## Worked example: formation energy, density of states near the Fermi level, density and volume per atom of crystals that contain aluminium

The table below lists the formation energy, density of states near the Fermi level, density and volume per atom of 13 crystals that contain aluminium, all calculated with MS-B86bl in VASP 6.6.1.

```
crystal           formation energy (eV/atom)  DOS within 0.2 eV of the Fermi level (states/eV per atom)  density (g/cm³)  volume per atom (Å³)
AlIn3Sb3N (P3m1)                      0.1963                                                        0.2              5.4                28.889
Al3Cu4 (I4/mmm)                      −0.2025                                                        0.2              6.1                12.947
Al3Rh (P6_3/mmc)                     −0.6727                                                        0.2              5.0                15.376
Al2Ir (P-62m)                        −0.7847                                                        0.3              9.4                14.534
Hf2AlN (R-3m)                        −0.9915                                                        0.3             10.5                15.701
Al2Pd (P-62m)                        −0.6594                                                        0.3              5.9                15.167
HfTiAl4 (F-43m)                      −0.3815                                                        0.4              5.5                16.738
TiAlCuPt (F-43m)                     −0.7888                                                        0.4              9.7                14.316
AlNiCuIr (Pmmm)                      −0.3989                                                        0.4             11.5                12.301
TaAlCoPt (P4mm)                      −0.6673                                                        0.5             14.0                13.740
TiAlNiCu (F-43m)                     −0.5164                                                        0.5              6.3                13.013
TaAlCoRu (P4mm)                      −0.5111                                                        0.6             11.1                13.783
AlCoNiIr (Pmmm)                      −0.4023                                                        0.7             11.4                12.286
```

The largest volume per atom in the table belongs to AlIn3Sb3N (28.889 Å³). The smallest belongs to AlCoNiIr (12.286 Å³). As a rule, a larger volume per atom tends to come with a lower density in this table, though not in every case. Compare Hf2AlN and Al3Cu4. Hf2AlN has the larger volume per atom, 15.701 Å³ against 12.947 Å³. But its density, 10.5 g/cm³, is higher than the 6.1 g/cm³ of Al3Cu4. Density is mean atomic mass over volume per atom. For Hf2AlN the volume per atom is larger, but the mean atomic mass is higher as well (99.49 u against 47.88 u for Al3Cu4), and that is what makes Hf2AlN the denser one.

Whether every crystal here can actually be made is not something these calculations show. Some of them are known only on paper.